The volume per atom and elastic constant C12 of crystals that contain carbon

The table below lists the volume per atom and elastic constant C12 of 9 crystals that contain carbon, all calculated with SevenNet-0 in SevenNet.

| crystal | structure | volume per atom (Å³) | C12 (GPa) |
|---|---|---|---|
| In4C3 | R-3m | 16.66 | 111 |
| CuSeCN | P6_3mc | 19.85 | 22 |
| RbCaCO3F | P-6m2 | 15.65 | 31 |
| Si7SnC8 | P3m1 | 11.20 | 121 |
| HfTiC | R3m | 15.21 | 91 |
| BaSiCO | P3m1 | 16.32 | 43 |
| Si8Ge5C | R3m | 19.96 | 50 |
| NbCrC2 | R-3m | 10.03 | 211 |
| HfC | rock salt | 12.57 | 115 |

- Where the volume per atom is larger, the elastic constant C12 is usually lower.
- One pair that breaks the pattern is In4C3 and RbCaCO3F. Although In4C3 has a larger volume per atom (16.66 Å³, compared with 15.65 Å³ for RbCaCO3F), its elastic constant C12 is higher (111 GPa, compared with 31 GPa).
- For elastic constant C12, NbCrC2 sits at the upper end of the table with 211 GPa and CuSeCN at the lower end with 22 GPa.